### Shear modulus and elastic constant C44 in a set of crystals of three elements

For 16 crystals of three elements, the shear modulus and elastic constant C44 given below were calculated with PBEsol using VASP 6.6.1. Only the mean atomic mass is taken from the formula. The other values are calculated.

| crystal | shear modulus (GPa) | C44 (GPa) | mean atomic mass (u) |
|---|---|---|---|
| ZrHf3C4 (Pm-3m) | 187.2 | 170.8 | 84.34 |
| BaCrO3 (cubic perovskite) | 87.8 | 133.8 | 47.46 |
| Al3CuRu (I4mm) | 81.2 | 104.4 | 49.11 |
| HfNiGe (half-Heusler) | 91.0 | 93.9 | 103.27 |
| YGaO3 (P3m1) | 43.3 | 61.7 | 41.33 |
| Si3GeSn2 (I-4m2) | 42.6 | 52.1 | 65.72 |
| LiCuS (half-Heusler) | 45.2 | 51.5 | 34.18 |
| ZnSnN2 (R3m) | 60.0 | 50.8 | 53.03 |
| Pb6SeS5 (P-3m1) | 32.5 | 50.2 | 123.54 |
| Li3VO4 (I-42m) | 35.8 | 48.3 | 16.97 |
| TiCO4 (F-43m) | 34.6 | 46.3 | 20.65 |
| GdAuSn (half-Heusler) | 41.1 | 42.7 | 157.64 |
| Sr4SeS3 (Pm-3m) | 33.1 | 24.8 | 65.70 |
| NaYSe2 (R-3m) | 26.6 | 23.6 | 67.46 |
| ZnWO4 (F-43m) | 10.8 | 15.8 | 52.20 |
| Rb2WCl6 (Fm-3m) | 7.7 | 9.6 | 63.05 |

Of all entries, ZrHf3C4 has the highest elastic constant C44 (170.8 GPa) and Rb2WCl6 has the lowest (9.6 GPa). Crystals with a higher elastic constant C44 mostly have a higher shear modulus as well. Pb6SeS5 and GdAuSn go against this tendency: Pb6SeS5 has the higher elastic constant C44 (50.2 GPa against 42.7 GPa), yet its shear modulus, 32.5 GPa, is lower than that of GdAuSn, 41.1 GPa.